In this experiment 7 crystals that contain nickel were calculated with LDA in VASP, and their density, shear modulus and bulk modulus are set out below.

| crystal | structure | density (g/cm³) | shear modulus (GPa) | bulk modulus (GPa) |
|---|---|---|---|---|
| Al3NiPd | P3m1 | 5.7 | 81 | 149 |
| MgNiSb | half-Heusler | 6.4 | 52 | 101 |
| TiCoNi2Si2 | Pmc2_1 | 6.7 | 58 | 206 |
| NiRuSi2 | P2_1 | 7.6 | 107 | 241 |
| TiZnNi2 | Heusler | 8.1 | 58 | 197 |
| Ni3Pd | Cu3Au type | 10.5 | 100 | 240 |
| FeNiPt2 | P4/mmm | 16.3 | 110 | 263 |

Of the crystals in the table, FeNiPt2 has the highest density, at 16.3 g/cm³, and Al3NiPd the lowest, at 5.7 g/cm³. On the whole, the density is higher where the bulk modulus is higher. An exception is Al3NiPd: its bulk modulus is higher than that of MgNiSb (149 GPa against 101 GPa), yet its density is lower (5.7 g/cm³ against 6.4 g/cm³).